Ionisation energy, minimum direct gap and electron affinity of films that contain silicon from calculation

The table lists 8 films that contain silicon with their ionisation energy, minimum direct gap and electron affinity, calculated with AM05 in SIESTA. Before these calculations, the crystal structures had been relaxed with r2SCAN.

```
crystal            crystal structure              film  ionisation energy (eV)  minimum direct gap (eV)  electron affinity (eV)
Y2Si2O7(010)                  P2_1/c            16.2 Å                     6.2                    4.395                    1.81
SiGeO4(001)                   P2_1/c             7.0 Å                     6.9                    2.913                    3.96
SiO2(001)                       C2/c            13.7 Å                     6.7                    1.996                    4.70
SiGe2(101)                  I4_1/amd   7.7 Å, H-capped                     4.4                    1.438                    3.02
ZnSiAsP(010)                      Cc             3.9 Å                     5.5                    1.324                    4.17
Si3Sn(100)                      C2/m  13.2 Å, H-capped                     4.5                    0.910                    3.66
Si2Ge3Sn(010)                   Imm2  18.2 Å, H-capped                     4.0                    0.587                    3.40
Ti2Pt2SiGe(11-20)                R3m            10.4 Å                     3.9                    0.151                    3.73
```

Y2Si2O7(010) has the largest minimum direct gap in the table, 4.395 eV, and Ti2Pt2SiGe(11-20) the smallest, 0.151 eV. A larger minimum direct gap tends to go with a higher ionisation energy in this table. For Y2Si2O7(010) and SiGeO4(001), the minimum direct gap is 4.395 eV and 2.913 eV, and the ionisation energy is 6.2 eV and 6.9 eV. Here the crystal with the larger minimum direct gap has the lower ionisation energy, against the tendency. Averaged over the 3 crystals that contain oxygen, the minimum direct gap is 3.101 eV. For the remaining crystals the mean is 0.882 eV.